## Calculated minimum direct gap and lattice parameter a for crystals of space group P4/nmm

The following 10 crystals of space group P4/nmm were calculated with rev-vdW-DF2 in VASP, and the table reports their minimum direct gap and lattice parameter a.

```
crystal  minimum direct gap (eV)  a (Å)
WO3                        0.482   5.35
ZnPtO2                     0.811   4.00
Zn3Se2S                    1.568   4.07
MgSn2O3                    1.671   3.92
CdPbO2                     1.673   4.15
MgPbO2                     1.797   4.00
KLiSe                      2.569   4.48
BaGeCl4                    2.912   5.21
SrO                        3.266   4.43
BaClF                      5.314   4.37
```

In this set of crystals, the lattice parameter a shows no clear dependence on the minimum direct gap. Splitting the table by whether the crystals contain oxygen gives mean minimum direct gaps of 1.617 eV for those 6 and 3.091 eV for the rest.